We calculated the maximum zone-centre phonon frequency without LO shift and bulk modulus of 10 crystals that contain iron. The method was EAM, and the runs were done in LAMMPS 22 Jul 2025.

```
crystal	max. phonon at Γ, no LO shift (cm⁻¹)	bulk modulus (GPa)
Fe2CoPd5 (P4/mmm)	240.3	193.67
Fe3Pd5 (Pmm2)	244.0	184.19
Fe3Co10Pt (P3m1)	311.3	172.29
Fe2Ni3 (P-3m1)	414.3	167.57
Fe7Ni (Cmmm)	312.7	164.92
Fe2Ni9Pd (Cmmm)	302.6	160.42
Fe3CoAuPd (Amm2)	238.3	156.72
Fe4CoNi2Pd (Amm2)	269.0	139.76
Fe6AgPt (P4/mmm)	248.8	125.35
Fe3Pd (P-3m1)	249.9	125.26
```

Fe2Ni3 has the highest maximum zone-centre phonon frequency without LO shift here, 414.3 cm⁻¹. Fe3CoAuPd has the lowest, 238.3 cm⁻¹. For these crystals, the maximum zone-centre phonon frequency without LO shift and the bulk modulus show no clear link. Take the 4 crystals that contain nickel as one group. Their maximum zone-centre phonon frequency without LO shift averages 324.6 cm⁻¹. Everything else averages 255.4 cm⁻¹.